### Calculated band gap, density and effective electron mass for crystals that contain strontium

We calculated the band gap, density and effective electron mass of 16 crystals that contain strontium with PBE, using VASP 6.6.1. The results are collected in the table.

| crystal | structure | band gap (eV) | density (g/cm³) | electron mass (mₑ) |
|---|---|---|---|---|
| CsSrICl2 | P4mm | 4.394 | 3.17 | 0.392 |
| CsSrI3 | cubic perovskite | 3.611 | 3.67 | 0.337 |
| SrSnBi2O6 | R32 | 0.685 | 6.92 | 0.628 |
| BaSrO2 | R-3m | 2.589 | 5.38 | 0.509 |
| Sr3CdPtO6 | R-3c | 1.969 | 6.84 | 0.397 |
| BaSr3In4O10 | P1 | 0.985 | 5.68 | 0.278 |
| SrLiB3S6 | Cc | 2.889 | 2.21 | 1.929 |
| SrSc2PbO6 | R32 | 0.423 | 5.87 | 0.315 |
| Sr2Zr2Se5O | Amm2 | 0.357 | 4.66 | 0.515 |
| SrAs2O6 | P-31m | 3.242 | 4.73 | 0.451 |
| Ba2SrZr2SnO9 | P3m1 | 3.876 | 6.05 | 0.825 |
| Sr4H4Br3Cl | I4mm | 3.939 | 4.00 | 0.570 |
| Sr2ZrHfO6 | P4mm | 3.443 | 6.23 | 0.593 |
| SrScGaO4 | I4mm | 3.078 | 4.98 | 1.082 |
| Sr2PH | P3m1 | 1.636 | 2.88 | 1.438 |
| Ba3SrBr4O2 | Cm | 3.317 | 4.42 | 0.365 |

No clear trend linked the density to the effective electron mass in this set of crystals.